Table of maximum atomic spin moment and distance to the site's neighbours for point defects in crystals that contain sodium

Listed below are the calculated maximum atomic spin moment and distance to the site's neighbours of 19 point defects in crystals that contain sodium. The calculations were done with PBEsol in VASP 6.6.1.

| crystal | crystal structure | defect | max. spin moment of an atom (μB) | mean distance to neighbours (Å) |
|---|---|---|---|---|
| NaMnCl3 | R-3 | Fe-doped, cell of 30 atoms | 4.424 | 2.4577 |
| Na4MgAu | I422 | Mn-doped, cell of 24 atoms | 4.040 | 2.6248 |
| NaLiMn2O4 | Pmm2 | 12.5% Ni | 3.589 | 1.8678 |
| NaCuO | I4/mmm | Co-doped, cell of 36 atoms | 1.753 | 1.7681 |
| Na2Mn2AsP | P4mm | Sb-doped, cell of 24 atoms | 1.724 | 2.5694 |
| K3NaCr2O8 | P-3m1 | 4.17% Br | 0.793 | 2.2748 |
| NaCl | Immm | S-doped, +0.75% biaxial strain in the (110) plane, cell of 32 atoms | 0.479 | 2.8551 |
| Na3NO3 | I4cm | 8.33% F | 0.461 | 2.2188 |
| NaReO4 | I4_1/a | 12.5% N | 0.452 | 1.7949 |
| NaI | rock salt | 12.5% Te | 0.391 | 3.1963 |
| Na3BiO4 | P2/c | Ge-doped, cell of 32 atoms | 0.378 | 1.9406 |
| NaCa2TlI6 | Amm2 | Te-doped, cell of 30 atoms | 0.365 | 3.1820 |
| Na3AsSe3 | P2_13 | I-doped, cell of 28 atoms | 0.280 | 3.0264 |
| Na3AuS2 | R-3c | 25% As | 0.279 | 2.3625 |
| NaHO | P2_1/m | 25% F, +0.75% biaxial strain in the (010) plane | 0.248 | 1.5574 |
| NaBr | rock salt | Pb-doped, cell of 32 atoms | 0.241 | 3.1268 |
| Na2GeO3 | Cmc2_1 | Sb-doped, cell of 36 atoms | 0.176 | 1.9912 |
| NaSnN | P6_3mc | In-doped, cell of 24 atoms | 0.171 | 2.1821 |
| Na2TaNbO6 | R3 | Zr-doped, cell of 40 atoms | 0.084 | 2.0898 |

Among the crystals in the table, Fe-doped NaMnCl3 has the largest maximum atomic spin moment (4.424 μB) and Zr-doped Na2TaNbO6 has the smallest maximum atomic spin moment (0.084 μB). The maximum atomic spin moment does not follow the distance to the site's neighbours in any obvious way here. If the table is split into the 3 crystals that contain manganese and the others, the mean maximum atomic spin moment is 3.246 μB for the first group and 0.662 μB for the second.